## Worked example on crystals that contain titanium: density, minimum direct gap and mean nearest-neighbour distance

We calculated the density, minimum direct gap and mean nearest-neighbour distance for 9 crystals that contain titanium with optB88-vdW in SIESTA 5.4.2. The results are given in the table.

| crystal | structure | density (g/cm³) | minimum direct gap (eV) | mean nearest-neighbour distance (Å) |
|---|---|---|---|---|
| TiWO5 | I4mm | 4.193 | 0.7 | 1.8591 |
| TiCoSb | half-Heusler | 7.349 | 1.7 | 2.5597 |
| Zr3TiS8 | Amm2 | 3.936 | 0.5 | 2.5147 |
| TiRhSb | half-Heusler | 7.721 | 1.6 | 2.6700 |
| TiO2 | Pbcn | 4.241 | 2.6 | 1.8810 |
| Ba2TiSnO6 | Fm-3m | 6.433 | 2.5 | 2.1861 |
| Sr2TiSnO6 | P4/mmm | 5.566 | 2.3 | 2.1434 |
| Sr2ZrTiO6 | P4/mcc | 5.172 | 2.6 | 2.1276 |
| TiO2 | P4_2/nmc | 4.405 | 2.5 | 1.9023 |

On the whole, the mean nearest-neighbour distance was larger where the density was higher. For Sr2ZrTiO6 compared with Zr3TiS8, the tendency was reversed. The density was 5.172 g/cm³ against 3.936 g/cm³, while the mean nearest-neighbour distance was 2.1276 Å against 2.5147 Å, so Sr2ZrTiO6 had the higher density and still the smaller mean nearest-neighbour distance.